The table below lists the defect formation energy and density of states near the Fermi level of 13 point defects in crystals that contain ruthenium, all calculated with r2SCAN in VASP.

| crystal | crystal structure | defect | defect formation energy (eV) | DOS within 0.4 eV of the Fermi level (states/eV per atom) |
|---|---|---|---|---|
| Al4Co2CuRu | I4/mmm | Cu-on-Ru antisite, cell of 32 atoms | 1.15 | 0.366 |
| LaRu2As2 | I4/mmm | La vacancy, cell of 24 atoms | 3.56 | 0.444 |
| PtRu2 | Immm | Pt-on-Ru antisite, cell of 27 atoms | -0.09 | 0.860 |
| Al3Rh2Ru | P4/mmm | Ru-on-Al antisite (14-fold site), cell of 24 atoms | 3.27 | 0.404 |
| Al3Ru4Mo | I4/mmm | Ru-on-Mo antisite, cell of 32 atoms | 1.63 | 0.537 |
| AlRu | CsCl type | C interstitial, cell of 33 atoms | 1.17 | 0.547 |
| RuReB4 | P-6m2 | C interstitial, cell of 25 atoms | 5.45 | 0.221 |
| RuB2 | Pmmn | C interstitial, cell of 25 atoms | 5.47 | 0.249 |
| RuC2 | Pmmn | Ru vacancy, cell of 23 atoms | 0.40 | 0.508 |
| Mg2Ga3Ru | R-3m | Mg vacancy, cell of 23 atoms | 1.31 | 0.393 |
| LaAl2Ru2B | P4/mmm | Ru-on-Al antisite, cell of 24 atoms | 2.45 | 0.502 |
| ThRu2B2 | Fddd | Th vacancy, cell of 29 atoms | 4.24 | 0.344 |
| Ir3RuO8 | Immm | Ru-on-Ir antisite (site 2 of 2), cell of 24 atoms | -0.88 | 0.467 |

The C interstitial in RuB2 tops the list for defect formation energy with 5.47 eV, while the Ru-on-Ir antisite in Ir3RuO8 comes last with -0.88 eV. As a rule, the density of states near the Fermi level falls as the defect formation energy rises in this table. Not every pair fits. With a defect formation energy of 1.17 eV, the C interstitial in AlRu is ahead of the Ru-on-Ir antisite in Ir3RuO8 at -0.88 eV, but its density of states near the Fermi level of 0.547 states/eV per atom is higher than the 0.467 states/eV per atom of the Ru-on-Ir antisite in Ir3RuO8. The Ru-on-Al antisite in LaAl2Ru2B and the Cu-on-Ru antisite in Al4Co2CuRu break the pattern too: the Ru-on-Al antisite in LaAl2Ru2B has the higher defect formation energy of the two (2.45 eV against 1.15 eV), yet its density of states near the Fermi level of 0.502 states/eV per atom is higher than the 0.366 states/eV per atom of the Cu-on-Ru antisite in Al4Co2CuRu. Among the 4 crystals that contain boron, the mean defect formation energy is 4.40 eV. For all the others it is 1.28 eV. In these figures, the defects carry no charge, and atoms are exchanged with the pure elements.